Calculated change in volume per atom, gap between filled and empty levels and distance to the site's neighbours of lutetium-doped crystals

In this experiment the change in volume per atom, gap between filled and empty levels and distance to the site's neighbours of 10 lutetium-doped crystals were computed with PBE, and VASP 6.6.1 was used for all runs. The table collects the results.

```
crystal,crystal structure,defect,change in volume (%),gap between filled and empty levels (eV),mean distance to neighbours (Å)
BaZr2PbO6,Pmm2,"Lu-doped, cell of 40 atoms",-0.63,0.00,2.86
ZrPtSi,half-Heusler,"Lu-doped, cell of 24 atoms",1.04,0.00,2.73
YBiO4,I4_1/amd,"Lu-doped, cell of 24 atoms",-0.75,0.74,2.38
YTaO4,P2/c,"Lu-doped, cell of 24 atoms",-0.81,4.07,2.37
BaCaF4,R-3m,"Lu-doped, cell of 24 atoms",-4.27,0.13,2.36
Y2TaNbO8,C2,"Lu-doped, cell of 24 atoms",-1.18,3.66,2.34
ZrSiO4,I4_1/a,"Lu-doped, cell of 24 atoms",2.21,0.00,2.31
Ca2SiCO6,R32,"Lu-doped, cell of 40 atoms",-0.11,0.00,2.28
Zr3HfO8,Amm2,"Lu-doped, cell of 24 atoms",1.33,0.00,2.25
ZrTiPb2O6,P4mm,"Lu-doped, cell of 40 atoms",2.53,0.00,2.18
```

The change in volume per atom and the gap between filled and empty levels move mostly in opposite directions: a larger change in volume per atom usually goes with a smaller gap between filled and empty levels. The change in volume per atom of Lu-doped YTaO4 is larger than that of Lu-doped BaCaF4, -0.81 % compared with -4.27 %, and still its gap between filled and empty levels is larger: 4.07 eV for Lu-doped YTaO4, 0.13 eV for Lu-doped BaCaF4. Splitting the table into the 5 crystals that contain zirconium and the rest gives mean change in volume per atom values of 1.30 % and -1.42 %.